### Computed values: density and formation energy of crystals of space group P4/mmm

Below you will find 12 crystals of space group P4/mmm. Their density and formation energy were calculated with PET-OMat-S, and UPET 0.3.1 was the program used.

```
crystal      density (g/cm³)  formation energy (eV/atom)
TaCu                  13.467                        0.12
Mn2NiAg                8.019                        0.11
HfV3                   8.756                        0.08
Ti3Ag5                 8.156                        0.07
Al2CuAg                6.169                       -0.06
Ge2SnTe3               6.155                       -0.13
Cd2TeSe                6.785                       -0.35
CaPb                   6.802                       -0.53
LiCuCl2                3.483                       -0.86
Cs2AlAuI6              5.042                       -0.95
Ba2Sr2TeSe3            4.653                       -1.94
Cs3K2Cl5               3.225                       -2.04
```

Next, compare formation energy and density. In this table, a higher formation energy usually goes along with a higher density. Exceptions do occur, such as Al2CuAg compared with CaPb. With -0.06 eV/atom against -0.53 eV/atom, Al2CuAg has the higher formation energy, but its density (6.169 g/cm³) is lower than that of CaPb (6.802 g/cm³).